**Elastic constant C33 and Debye temperature in crystals that contain aluminium**

The elastic constant C33 and Debye temperature of 9 crystals that contain aluminium follow. They were calculated with the unnamed code, using r2SCAN.

| crystal | C33 (GPa) | elastic Debye temperature (K) |
|---|---|---|
| AlIn2Sb3 (P-3m1) | 71.72 | 178.8 |
| InAlSb2 (I-42d) | 74.56 | 244.0 |
| Al2SbAs (P-4m2) | 99.10 | 343.5 |
| NbAlC2 (P3m1) | 109.35 | 505.1 |
| Sc2AlN3 (R3) | 139.80 | 617.6 |
| TiAl2Pt (P3m1) | 278.07 | 361.3 |
| ScAl2InN4 (P3m1) | 281.24 | 563.4 |
| Al4Co2RhRu (I4/mmm) | 379.50 | 617.4 |
| AlGaCu2O4 (R-3m) | 556.92 | 556.4 |

As a rule, the Debye temperature is higher where the elastic constant C33 is higher. The rule is not strict. Not every pair fits. For AlGaCu2O4 the elastic constant C33 is 556.92 GPa and the Debye temperature is 556.4 K. For Sc2AlN3 they are 139.80 GPa and 617.6 K. The Debye temperature of AlGaCu2O4 is lower, although its elastic constant C33 is higher. Some of these crystals exist only as calculations. Whether all of them can be made is not shown here.